### Computed density of states near the Fermi level and work function of selected films with (001) faces

This table collects calculated density of states near the Fermi level and work function for 15 films with (001) faces. The calculations were carried out in VASP 6.6.1 with LDA. Prior to the calculations reported here, each structure was relaxed with PBE.

| crystal | crystal structure | film | DOS within 0.2 eV of the Fermi level (states/eV per atom) | work function (eV) |
|---|---|---|---|---|
| AlCo(001) | P2_13 | 11.5 Å | 1.1 | 4.8 |
| TiW2(001) | C2/m | 9.0 Å | 1.0 | 3.5 |
| TiSi(001) | Pnma | 10.0 Å | 0.9 | 4.3 |
| InAs(001) | rock salt | 8.6 Å | 0.6 | 5.0 |
| Te(001) | Pm-3m | 19.2 Å | 0.6 | 4.9 |
| Ta2NbGe6(001) | C222 | 20.4 Å | 0.6 | 4.7 |
| HfTiSi4(001) | – | 9 Å, Hf at the surface | 0.6 | 3.9 |
| Co3Ni2Si10(001) | C2/m | 8.1 Å | 0.6 | 5.1 |
| NbPS(001) | Immm | 18.0 Å | 0.4 | 5.4 |
| HfNbO4(001) | P2_1/c | 5.3 Å | 0.4 | 4.7 |
| NbC(001) | rock salt | 6.7 Å | 0.4 | 3.9 |
| Mg2Zn(001) | – | 10 Å, Mg at the surface | 0.3 | 4.0 |
| NiB(001) | Cmcm | 6.0 Å | 0.3 | 5.5 |
| Cu2Sb(001) | P4/nmm | 18.5 Å | 0.3 | 4.8 |
| Ag(001) | fcc | 8.3 Å | 0.3 | 4.6 |

Looking at the work function, the two ends of the range are NiB(001) at 5.5 eV and TiW2(001) at 3.5 eV. In this table there is no clear relationship between the density of states near the Fermi level and the work function. Averaged over the 3 crystals that contain titanium, the work function is 3.9 eV, compared with 4.8 eV for the rest.